**Crystals of four elements: volume per atom, maximum zone-centre phonon frequency without LO shift and elastic constant C44**

For 13 crystals of four elements, this entry gives volume per atom, maximum zone-centre phonon frequency without LO shift and elastic constant C44 as obtained from MACE-MPA-0+D3(BJ) calculations in MACE 0.3.16.

```
crystal      structure  volume per atom (Å³)  max. phonon at Γ, no LO shift (cm⁻¹)  C44 (GPa)
ErYV2O8            I-4                11.991                                   809      56.39
Hf2SiSnO8        I-4m2                12.108                                   934      36.59
BaCaSn2O6       P4/mmm                13.783                                   774      71.15
Mg2In2Te2S3      P-3m1                25.844                                   388      10.82
YGaIn2O6            R3                12.502                                   602      59.35
SrCaPCl         P4/mmm                26.530                                   229      22.19
Y2Sc2AlN5         R-3m                11.868                                   644     130.29
La2LuYO6          P3m1                14.629                                   578      64.64
Ga2InCuO4        P-6m2                12.134                                   689      35.01
Al4SbAsP2        P-42m                22.590                                   391      51.45
GaInTeSe         P-3m1                29.618                                   251       8.08
SbAsTe2Se          R3m                27.826                                   196      21.19
Y2AlIn2N5         R-3m                12.462                                   597      91.11
```

Between Y2Sc2AlN5, at 11.868 Å³, and GaInTeSe, at 29.618 Å³, lie all other volumes per atom of the table. A higher maximum zone-centre phonon frequency without LO shift goes, on the whole, with a smaller volume per atom. Hf2SiSnO8 runs against this tendency: its maximum zone-centre phonon frequency without LO shift of 934 cm⁻¹ is higher than that of Y2Sc2AlN5 (644 cm⁻¹), yet its volume per atom, 12.108 Å³, is larger than the 11.868 Å³ of Y2Sc2AlN5. A mean volume per atom of 27.763 Å³ holds for the 3 crystals that contain tellurium. For the remaining crystals it is 15.060 Å³.